**Calculated values: lattice parameter a and formation energy of crystals of the Cu3Au type**

For 12 crystals of the Cu3Au type, the table gives the lattice parameter a and formation energy as calculated with LAK in VASP.

| crystal | a (Å) | formation energy (eV/atom) |
|---|---|---|
| Al3Pb | 4.4031 | 0.4987 |
| CoNi3 | 3.5523 | 0.0276 |
| AgPt3 | 4.0520 | -0.0076 |
| Cu3Au | 3.8126 | -0.0379 |
| Cu3Pd | 3.7575 | -0.1032 |
| FeNi3 | 3.5804 | -0.1325 |
| Cu3Pt | 3.7487 | -0.1951 |
| Ni3Si | 3.5100 | -0.3180 |
| Mg3Pd | 4.2068 | -0.3247 |
| Pt3Sn | 4.0789 | -0.3516 |
| TaRh3 | 3.9258 | -0.5951 |
| HfPd3 | 4.0572 | -0.7332 |

Al3Pb has the largest lattice parameter a in the table (4.4031 Å), and Ni3Si has the smallest lattice parameter a (3.5100 Å). Across the table, the lattice parameter a gives no clear indication of the formation energy.

Nearly equal lattice parameter a does not imply similar formation energy: AgPt3 and HfPd3 have 4.0520 Å and 4.0572 Å, but -0.0076 eV/atom and -0.7332 eV/atom. Averaged over the 3 crystals that contain nickel, the lattice parameter a is 3.5476 Å. The remaining crystals average 4.0047 Å.